For 11 crystals that contain sulfur, we calculated the band gaps with optB88-vdW, using CP2K. The results are collected in the table that follows. The crystal structures used here had been relaxed beforehand with a different method, PBEsol. The mean atomic mass in the table is not a result of the calculations. It follows directly from the chemical formula.

| crystal | mean atomic mass (u) | band gap (eV) |
|---|---|---|
| LiGaS2 (Pna2_1) | 35.2 | 2.891 |
| Mg3Zn5SeS7 (P3m1) | 44.0 | 1.723 |
| TaCuS3 (Pnma) | 68.1 | 0.405 |
| Sn4SeS7 (R3m) | 64.9 | 0.897 |
| Li6HS2I (C2) | 23.4 | 3.352 |
| Al3In3S7 (Pm) | 50.0 | 0.000 |
| Zn5SeS4 (R3m) | 53.4 | 1.584 |
| In2S3 (R-3c) | 65.2 | 0.452 |
| TiZnCu2S4 (I-42m) | 46.1 | 0.602 |
| Ga2TeS (Ima2) | 74.8 | 0.000 |
| PdSeS (Pca2_1) | 72.5 | 0.000 |

As a rule of thumb, the mean atomic mass runs against the band gap here. A crystal whose band gap is larger mostly has a mean atomic mass that is lower. The tendency does not hold everywhere. Compared with Al3In3S7, In2S3 has a larger band gap (0.452 eV against 0.000 eV) but a higher mean atomic mass (65.2 u against 50.0 u). Likewise, when Zn5SeS4 is compared with TiZnCu2S4, the band gap is larger for Zn5SeS4 (1.584 eV, against 0.602 eV for TiZnCu2S4), but the mean atomic mass of Zn5SeS4 is higher than that of TiZnCu2S4, with 53.4 u against 46.1 u.